## Table of density and lattice parameter a: crystals of space group P-6 that contain germanium

For 9 crystals of space group P-6 that contain germanium, the density and lattice parameter a below were computed with PBEsol using GPAW.

```
crystal      density (g/cm³)  a (Å)
Ti3Ni3Si2Ge              6.3   6.10
Fe3Rh3SiGe2              8.8   6.35
Pd6Si2Ge                10.0   6.56
Hf3Rh3Si2Ge             11.5   6.50
Hf3Rh3SiGe2             11.8   6.50
Pd3W3Si2Ge              12.8   6.22
Pd3W3SiGe2              13.0   6.23
Ir3Mo3SiGe2             13.1   6.24
Pd3Ir3Si2Ge             13.3   6.34
```

These data show no clear trend of density with lattice parameter a. Fe3Rh3SiGe2 and Pd3Ir3Si2Ge have nearly the same lattice parameter a (6.35 Å, 6.34 Å) but clearly different densities (8.8 g/cm³, 13.3 g/cm³).